Calculated band gaps of crystals that contain oxygen

The table lists the band gaps of 21 crystals that contain oxygen, as calculated with revPBE in GPAW. Prior to these calculations, all structures were relaxed using PBE. The mean atomic mass given in the table is derived from the formula, not from the calculations. Measured band gaps are usually larger than those calculated with revPBE.

```
crystal             mean atomic mass (u)  band gap (eV)
AlIn3O6 (Cm)                          47            1.0
NbO2 (I4_1/amd)                       42            0.0
Li4FeCuO4 (P2/m)                      21            0.0
TiO2 (I4_1/amd)                       27            2.2
GeO2 (P4_12_12)                       35            3.4
TiSiO4 (C2)                           23            3.9
HfTiV2O8 (Cmm2)                       38            0.0
Cd2SnO4 (spinel)                      58            0.2
Be3CdO4 (I-42m)                       25            3.1
HgSO4 (F-43m)                         49            1.4
RuO2 (rutile)                         44            0.0
CaTiSO2 (P4/mmm)                      30            0.9
Sr2ZrTiO6 (P4/mmm)                    41            1.9
Hf3GeO8 (Amm2)                        61            2.4
BaCaZr2O6 (Imm2)                      46            3.7
TaAlPb2O6 (P4/mmm)                    72            1.6
MgZn2CdO4 (Amm2)                      41            0.8
InCuO2 (P4mm)                         53            0.0
HfO2 (P4_2/nmc)                       70            4.7
BaCaZr2O6 (P4/mmm)                    46            3.3
CdCu3O4 (P3m1)                        46            0.0
```

For the 3 crystals that contain copper, the band gap averages 0.0 eV, whereas the remaining crystals average 1.9 eV. For these crystals, the mean atomic mass cannot be judged from the band gap, as no clear trend is seen.